We used VASP with r2SCAN to calculate the maximum atomic spin moment and density of states near the Fermi level of 9 point defects in crystals that contain platinum, and the table summarizes what came out. The crystal structures had been relaxed beforehand with PBE.

| crystal | crystal structure | defect | max. spin moment of an atom (μB) | DOS within 0.4 eV of the Fermi level (states/eV per atom) |
|---|---|---|---|---|
| VPt3 | Cu3Au type | V vacancy, cell of 31 atoms | 1.779 | 0.94 |
| Co3Ni2Pt2 | I4/mmm | 25% Ag | 2.071 | 0.98 |
| Fe6NiPt | Fm-3m | Fe-on-Ni antisite, cell of 32 atoms | 2.963 | 0.88 |
| PtRu11 | Pmm2 | 9.09% Fe | 2.985 | 0.87 |
| Fe3Co2Pt | P2/m | 25% Ni | 3.082 | 0.60 |
| TaFeNiPt | P4mm | 25% Pd | 3.220 | 0.85 |
| Fe3Ni3Pt2 | P-4m2 | 16.7% Ga | 3.229 | 0.65 |
| FePt | P4/mmm | 25% Au, +1.6% biaxial strain in the (001) plane | 3.257 | 0.61 |
| MnPtSb | half-Heusler | Sb-on-Mn antisite, cell of 24 atoms | 4.155 | 0.31 |

The highest density of states near the Fermi level in the table belongs to Co3Ni2Pt2 with 25% Ag, at 0.98 states/eV per atom, while the Sb-on-Mn antisite in MnPtSb has the lowest, at 0.31 states/eV per atom. On the whole, crystals with a higher density of states near the Fermi level tend to have a smaller maximum atomic spin moment, although the trend is not without exceptions. Fe3Ni3Pt2 with 16.7% Ga and Fe3Co2Pt with 25% Ni run against this tendency. Although the density of states near the Fermi level of Fe3Ni3Pt2 with 16.7% Ga is higher, 0.65 states/eV per atom as against 0.60 states/eV per atom, its maximum atomic spin moment (3.229 μB) is larger than that of Fe3Co2Pt with 25% Ni (3.082 μB).